Let me start with what is in the table: 13 point defects in crystals that contain cadmium and their substitution energy and change in volume per atom, each value from a UPET calculation with PET-OMat-S.

```
crystal     crystal structure                                                               defect  substitution energy (eV)  change in volume (%)
ScCd3                P6_3/mmc                                           Ta-doped, cell of 24 atoms                     2.502                 −1.51
CdS                  wurtzite                                           Au-doped, cell of 36 atoms                     1.945                 −0.28
MgCdTe2                  P3m1                                           Bi-doped, cell of 36 atoms                     1.721                  0.73
Cd2TeSe                  P3m1                                           Sb-doped, cell of 36 atoms                     1.419                  0.20
ZnCdSe2                P6_3mc  P-doped, −1.5% biaxial strain in the (0001) plane, cell of 32 atoms                     1.324                 −0.46
CdSiP2                  I-42d                                           Zn-doped, cell of 32 atoms                     1.115                  1.13
MgCd5Te6                 P3m1                                           Cu-doped, cell of 36 atoms                     0.996                 −1.88
CdHg4TeSe4               Imm2                                           Sb-doped, cell of 30 atoms                     0.662                  1.70
Ga4CdAs4Se                R3m                                           Zn-doped, cell of 30 atoms                     0.522                 −0.32
Cd5Te2SeS2                R3m                                           Cl-doped, cell of 30 atoms                    −0.271                  2.05
ZnCd3Se2S2               P3m1                                           Mg-doped, cell of 32 atoms                    −1.425                  0.70
In2CdO4                spinel                                           Ti-doped, cell of 28 atoms                    −3.350                 −1.34
MgZn3Cd2O6               P3m1                                           Al-doped, cell of 36 atoms                    −4.580                 −2.39
```

Nothing in the table has a change in volume per atom above that of Cl-doped Cd5Te2SeS2, 2.05 %, or below that of Al-doped MgZn3Cd2O6, −2.39 %. Here the change in volume per atom doesn't say much about the substitution energy, and the two don't line up in any clear way. Averaging the change in volume per atom over the 6 crystals that contain selenium gives 0.64 %. Over the others it gives −0.79 %.